**Films with (11-20) faces: band gap and ionisation energy**

Using the unnamed code at the HSE06+D3(BJ)-ATM level, we calculated the band gap and ionisation energy of 8 films with (11-20) faces. The values are listed below. Before these calculations, all structures were relaxed using PBE.

| crystal | crystal structure | film | band gap (eV) | ionisation energy (eV) |
|---|---|---|---|---|
| LaY4N5(11-20) | R-3m | 3.5 Å | 1.442 | 2.96 |
| Zn2SeS(11-20) | P3m1 | 7.9 Å | 3.304 | 6.64 |
| Mg3ZnO4(11-20) | R-3m | 4.5 Å | 2.018 | 5.13 |
| CdHgTeS(11-20) | R3m | 6.7 Å | 1.722 | 5.93 |
| GaIn3As4(11-20) | R3m | 6.5 Å | 1.033 | 5.31 |
| GaInSb2(11-20) | R3m | 11.4 Å | 0.983 | 4.86 |
| Al3In2Sb5(11-20) | R3m | 9.0 Å | 1.351 | 5.13 |
| InGaZnO4(11-20) | R3m | 5.0 Å | 2.557 | 6.77 |

The band gap ranges from 0.983 eV for GaInSb2(11-20) to 3.304 eV for Zn2SeS(11-20). On the whole, the ionisation energy is higher where the band gap is larger. Compare LaY4N5(11-20) with GaIn3As4(11-20): LaY4N5(11-20) has the larger band gap (1.442 eV against 1.033 eV) but the lower ionisation energy (2.96 eV against 5.31 eV). The mean band gap is 2.626 eV among the 3 crystals that contain zinc and 1.306 eV among the remainder.